Table of density and volume per atom for crystals of two elements

This table contains 13 crystals of two elements. Their density and volume per atom were computed with PBEsol+D3(BJ) in GPAW. The mean atomic mass follows from the composition and is therefore not a calculated result.

\begin{tabular}{lrrrr}
\hline
crystal & structure & density (g/cm³) & volume per atom (Å³) & mean atomic mass (u) \\
\hline
NiPt & P4/mmm & 16.8 & 12.6 & 127 \\
AlIr & CsCl type & 14.0 & 13.0 & 110 \\
AlPt & CsCl type & 13.2 & 13.9 & 111 \\
AlRu & CsCl type & 8.3 & 12.9 & 64 \\
AlCu3 & Fm-3m & 7.8 & 11.6 & 54 \\
YCu & CsCl type & 6.6 & 19.1 & 76 \\
AlNi & CsCl type & 6.2 & 11.4 & 43 \\
GaSb & zinc blende & 5.8 & 27.5 & 96 \\
ZnSe & zinc blende & 5.5 & 21.6 & 72 \\
Al2Cu & antifluorite & 4.3 & 15.2 & 39 \\
BaAl4 & I4/mmm & 3.7 & 22.2 & 49 \\
SiC & wurtzite & 3.3 & 10.2 & 20 \\
MgS & wurtzite & 2.1 & 22.0 & 28 \\
\hline
\end{tabular}

With 16.8 g/cm³, the density of NiPt is the highest in the table. That of MgS, 2.1 g/cm³, is the lowest. As a rule, crystals whose mean atomic mass is higher also have a higher density. The tendency is not followed by GaSb and AlRu. Although the mean atomic mass of GaSb is higher (96 u against 64 u), its density is lower than that of AlRu (5.8 g/cm³ against 8.3 g/cm³). More room is taken up by each atom in GaSb than in AlRu (27.5 Å³ against 12.9 Å³). This accounts for the lower density of GaSb, even though its atoms are heavier. Likewise, ZnSe is found to have a higher mean atomic mass than AlCu3, 72 u as opposed to 54 u, while its density is nevertheless lower, with 5.5 g/cm³ for ZnSe and 7.8 g/cm³ for AlCu3. Because density is determined by mean atomic mass and volume per atom, the heavier atoms of ZnSe are outweighed by its larger volume per atom: 21.6 Å³, compared with 11.6 Å³ for AlCu3. ZnSe is therefore less dense than AlCu3.